Mean nearest-neighbour distance and surface energy for a set of films with (100) faces

Given below are mean nearest-neighbour distance and surface energy of 14 films with (100) faces, as calculated with MACE-MPA-0 using MACE 0.3.16.

| crystal | crystal structure | film | mean nearest-neighbour distance (Å) | surface energy (J/m²) |
|---|---|---|---|---|
| Sn4PbSe5(100) | I4/mmm | 4.2 Å | 2.798 | 0.117 |
| TeO2(100) | P2_12_12_1 | 6.4 Å | 1.902 | 0.421 |
| MgZnO2(100) | C2/m | 19.3 Å | 2.128 | 0.699 |
| YGa3Pt(100) | I-4m2 | 6.1 Å | 2.657 | 1.095 |
| GdFe2Ge2(100) | I4/mmm | 4.0 Å | 2.510 | 1.368 |
| PtIrO4(100) | P-42_1m | 9.1 Å | 1.966 | 1.414 |
| FeNi2Pd2Pt(100) | C2 | 8.7 Å | 2.556 | 1.536 |
| Hf4N3(100) | I4/mmm | 11.2 Å | 2.202 | 1.632 |
| TiTa2Nb2N5(100) | C2/m | 3.5 Å | 2.051 | 1.780 |
| Zr2HfN3(100) | P2_1/m | 11.2 Å | 2.181 | 2.337 |
| RuWN(100) | P4/nmm | 7.1 Å | 2.208 | 2.394 |
| Ni5Pd(100) | C2/m | 15.1 Å | 2.461 | 2.497 |
| IrRu2(100) | Immm | 5.4 Å | 2.588 | 2.962 |
| CoW2B2(100) | Immm | 4.7 Å | 2.081 | 3.938 |

Knowing the mean nearest-neighbour distance of a crystal here says little about its surface energy. The mean nearest-neighbour distance ranges from 1.902 Å for TeO2(100) to 2.798 Å for Sn4PbSe5(100).